I ran PBEsol calculations in the unnamed code for 8 point defects in crystals that contain arsenic, and the table gives the resulting distance to the site's neighbours, substitution energy, density of states near the Fermi level and change in volume per atom.

```
crystal    crystal structure                      defect  mean distance to neighbours (Å)  substitution energy (eV)  DOS within 0.4 eV of the Fermi level (states/eV per atom)  change in volume (%)
CaFe2As2              I4/mmm  Ni-doped, cell of 25 atoms                           2.3361                      -0.2                                                       0.65                   0.1
BaCu6As2              P4/mmm  Ge-doped, cell of 36 atoms                           2.4380                       0.7                                                       0.32                   0.1
Th4AsP3                Im-3m  Ge-doped, cell of 32 atoms                           3.0521                       1.4                                                       0.69                   0.2
Nb4As3P                   Cm  Se-doped, cell of 48 atoms                           2.5901                       0.6                                                       0.28                   0.4
MgRh6As4               P-6m2  Pt-doped, cell of 33 atoms                           2.5379                       0.4                                                       0.46                   0.5
Ca3As2P                P-62m  La-doped, cell of 36 atoms                           2.9722                      -0.4                                                       0.15                   0.7
Ga4SbAs2N               Pmm2  Cd-doped, cell of 32 atoms                           2.3952                      -0.1                                                       0.07                   0.9
CuAsS                   Pnma  Br-doped, cell of 24 atoms                           2.6002                       0.8                                                       0.19                   2.8
```

Cd-doped Ga4SbAs2N shows the lowest density of states near the Fermi level (0.07 states/eV per atom), and Ge-doped Th4AsP3 the highest (0.69 states/eV per atom). There is a general tendency for the change in volume per atom to be smaller in crystals whose density of states near the Fermi level is higher, with some departures. An exception is Ge-doped Th4AsP3: its density of states near the Fermi level (0.69 states/eV per atom) is higher than that of Ge-doped BaCu6As2 (0.32 states/eV per atom), yet its change in volume per atom (0.2 %) is larger than that of Ge-doped BaCu6As2 (0.1 %). All defects considered are neutral. Their energies are given for atoms exchanged with the pure elements.